**Calculated mean nearest-neighbour distance and basal-plane lattice thermal conductivity at 300 K for crystals that contain magnesium**

This table holds calculated values of the mean nearest-neighbour distance and basal-plane lattice thermal conductivity at 300 K for 9 crystals that contain magnesium. The calculations were done in UPET 0.3.1 at the PET-OMAD-S+D3(BJ) level.

| crystal | mean nearest-neighbour distance (Å) | basal-plane lattice thermal conductivity at 300 K (W/(m K)) |
|---|---|---|
| MgGeAs2 (I-42d) | 2.457 | 5.76 |
| MgZnO2 (P6_3mc) | 1.960 | 41.64 |
| Mg2Cd2TeS3 (R3m) | 2.482 | 4.06 |
| Mg8Se5S3 (I4/mmm) | 2.626 | 8.37 |
| MgHfN2 (R-3m) | 2.194 | 23.90 |
| MgZrN2 (R-3m) | 2.210 | 22.10 |
| MgGeN2 (I-42d) | 1.913 | 60.02 |
| MgCu2SnSe4 (I-42m) | 2.410 | 3.27 |
| MgGeP2 (I-42d) | 2.360 | 11.84 |

Crystals with a higher basal-plane lattice thermal conductivity at 300 K mostly have a smaller mean nearest-neighbour distance, although this is a tendency rather than a strict rule. Not every pair follows this. Although Mg8Se5S3 has a higher basal-plane lattice thermal conductivity at 300 K than MgCu2SnSe4 (8.37 W/(m K) against 3.27 W/(m K)), its mean nearest-neighbour distance is larger (2.626 Å against 2.410 Å). For the basal-plane lattice thermal conductivity at 300 K, the two extremes are MgGeN2, at 60.02 W/(m K), and MgCu2SnSe4, at 3.27 W/(m K).